Table of shear modulus and effective electron mass for crystals that contain sulfur

For each of 16 crystals that contain sulfur, the table gives the shear modulus and effective electron mass as calculated with PBEsol in the unnamed plane-wave code.

| crystal | shear modulus (GPa) | electron mass (mₑ) |
|---|---|---|
| Li2H6SeSO10 (P1) | 9.1 | 0.893 |
| Ga2Cu2Te3S (C2) | 28.7 | 0.059 |
| Zn2CdHgS4 (Pm) | 23.2 | 0.101 |
| CdAg2SiS4 (I-42m) | 18.3 | 0.172 |
| Cd4HgS5 (Imm2) | 17.3 | 0.082 |
| Bi2SeS2 (Pnma) | 13.8 | 0.304 |
| ZnCd3SeS3 (R3m) | 19.9 | 0.108 |
| Ga2Cu2TeS3 (C2) | 34.0 | 0.098 |
| Lu4S5O (C2) | 30.7 | 0.720 |
| Ga4SiGeS2 (I-4) | 35.9 | 0.081 |
| Lu4SO5 (C2) | 44.6 | 0.358 |
| Pb4Te2SeS (P2/m) | 28.7 | 0.119 |
| NaY2CuS4 (Cmcm) | 32.2 | 0.783 |
| ZnGaCuS3 (Cm) | 36.0 | 0.135 |
| LiGaSeS (I2_12_12_1) | 19.5 | 0.276 |
| Zn4TeSe2S (Pm) | 27.8 | 0.107 |

The shear modulus ranges from 9.1 GPa for Li2H6SeSO10 to 44.6 GPa for Lu4SO5. No clear pattern links the effective electron mass to the shear modulus in these data. Of the crystals listed, 6 contain selenium. Their mean shear modulus is 19.8 GPa, compared with 30.1 GPa for the others. Compare Cd4HgS5 and Ga4SiGeS2: the effective electron mass differs little (0.082 mₑ against 0.081 mₑ), while the shear modulus differs markedly (17.3 GPa against 35.9 GPa).